Crystals that contain antimony: density of states near the Fermi level, net spin moment per atom and degree of spin polarisation near the Fermi level

For 6 crystals that contain antimony, we calculated the density of states near the Fermi level, net spin moment per atom and degree of spin polarisation near the Fermi level with PBEsol, running SIESTA. Here is what came out. The crystal structures were relaxed beforehand with PBE. The mean atomic mass is given by the formula of each crystal and is not an output of the calculations.

\begin{tabular}{lrrrrr}
\hline
crystal & structure & DOS within 0.2 eV of the Fermi level (states/eV per atom) & mean atomic mass (u) & net moment per atom (μB) & degree of spin polarisation (\%) \\
\hline
Mn3Pt3SbP2 & P-6 & 0.4 & 103.8 & 1.237 & 10.04 \\
InCoAgSb & Pmn2\_1 & 0.6 & 100.8 & 0.127 & 18.73 \\
CoAgSnSb & Pmn2\_1 & 0.7 & 101.8 & 0.144 & 18.98 \\
NbMnSb2 & P-3m1 & 0.6 & 97.8 & 0.884 & 29.72 \\
Mn3Ni3SbP2 & P-6 & 0.8 & 58.3 & 0.826 & 34.39 \\
Mn2AlSb & P2\_1 & 0.5 & 64.7 & 1.066 & 38.88 \\
\hline
\end{tabular}

As a rough rule here, the higher the degree of spin polarisation near the Fermi level, the lower the mean atomic mass. The trend does not hold for CoAgSnSb compared with InCoAgSb. With 18.98 % against 18.73 %, CoAgSnSb has the higher degree of spin polarisation near the Fermi level, but its mean atomic mass of 101.8 u is higher than that of InCoAgSb, which is 100.8 u.